Computed formation energy and mean nearest-neighbour distance for a set of crystals that contain nickel

Values of formation energy and mean nearest-neighbour distance are given for 11 crystals that contain nickel. They were obtained from TPSS calculations run in VASP.

```json
[
  {"crystal": "FeNiP (P-62m)", "formation energy (eV/atom)": -0.475, "mean nearest-neighbour distance (Å)": 2.222},
  {"crystal": "In2Ni3Au (P6/mmm)", "formation energy (eV/atom)": 0.006, "mean nearest-neighbour distance (Å)": 2.593},
  {"crystal": "NiMo5 (P-6m2)", "formation energy (eV/atom)": 0.362, "mean nearest-neighbour distance (Å)": 2.678},
  {"crystal": "Ni3S2 (R32)", "formation energy (eV/atom)": -0.292, "mean nearest-neighbour distance (Å)": 2.249},
  {"crystal": "NiRu5 (P-6m2)", "formation energy (eV/atom)": 0.053, "mean nearest-neighbour distance (Å)": 2.593},
  {"crystal": "NiPd3Si2Ge2 (Pm)", "formation energy (eV/atom)": -0.443, "mean nearest-neighbour distance (Å)": 2.418},
  {"crystal": "MnNi2Sn (Heusler)", "formation energy (eV/atom)": -0.226, "mean nearest-neighbour distance (Å)": 2.592},
  {"crystal": "Ni4CuSn5 (P4/m)", "formation energy (eV/atom)": 0.001, "mean nearest-neighbour distance (Å)": 2.709},
  {"crystal": "NiRh5 (P-6m2)", "formation energy (eV/atom)": 0.071, "mean nearest-neighbour distance (Å)": 2.613},
  {"crystal": "Ni3PtSiGe (P3m1)", "formation energy (eV/atom)": -0.399, "mean nearest-neighbour distance (Å)": 2.372},
  {"crystal": "Ni2SeS (R-3m)", "formation energy (eV/atom)": -0.151, "mean nearest-neighbour distance (Å)": 2.376}
]
```

Crystals with a larger mean nearest-neighbour distance tend to have a higher formation energy. Counter to this, NiPd3Si2Ge2 combines a larger mean nearest-neighbour distance than Ni3S2 (2.418 Å against 2.249 Å) with a lower formation energy (−0.443 eV/atom against −0.292 eV/atom). The mean nearest-neighbour distance ranges from 2.222 Å for FeNiP to 2.709 Å for Ni4CuSn5.